This page collects 8 crystals of space group Cmc2_1 together with their minimum direct gaps, which we calculated with LDA using SIESTA. The geometries were taken from an earlier relaxation with r2SCAN. While the other values are calculated, the mean atomic mass is read off from the composition given by the formula.

```
crystal    minimum direct gap (eV)  mean atomic mass (u)
Ba2YInSe5                     1.07                    97
Mg2SbN3                       1.60                    35
Li2SnO3                       2.16                    30
LiGe2N3                       3.05                    32
Li2GeO3                       3.81                    22
AlB2N3                        4.64                    15
Li2SiO3                       5.63                    15
B2O3                          8.70                    14
```

Sorting the table by minimum direct gap shows the mean atomic mass mostly falling, so crystals with a larger minimum direct gap usually have a lower mean atomic mass. One exception to this is LiGe2N3, which has a larger minimum direct gap than Li2SnO3 (3.05 eV against 2.16 eV), yet its mean atomic mass of 32 u is higher than the 30 u of Li2SnO3.

The 4 crystals that contain oxygen have a mean minimum direct gap of 5.08 eV, while the others average 2.59 eV. The series Li2SiO3 5.63 eV, Li2GeO3 3.81 eV, Li2SnO3 2.16 eV replaces one element by the next heavier one in its group, and the minimum direct gap decreases each time.